We calculated the mean nearest-neighbour distance and density of 6 crystals with the rock-salt structure that contain boron with LDA in VASP 6.6.1. The table reports the results. The column of mean atomic masses is taken from the formulas rather than computed.

```
crystal  mean atomic mass (u)  mean nearest-neighbour distance (Å)  density (g/cm³)
ZrB                     51.02                                2.418             5.99
BAs                     42.87                                2.275             6.04
BN                      12.41                                1.732             3.97
HfB                     94.65                                2.380            11.66
VB                      30.88                                2.107             5.48
NbB                     51.86                                2.276             7.30
```

The density ranges from 3.97 g/cm³ for BN to 11.66 g/cm³ for HfB. Where the density is higher, the mean atomic mass is usually higher too. One exception is BAs. Its density of 6.04 g/cm³ exceeds the 5.99 g/cm³ of ZrB, but its mean atomic mass (42.87 u) is lower than that of ZrB (51.02 u).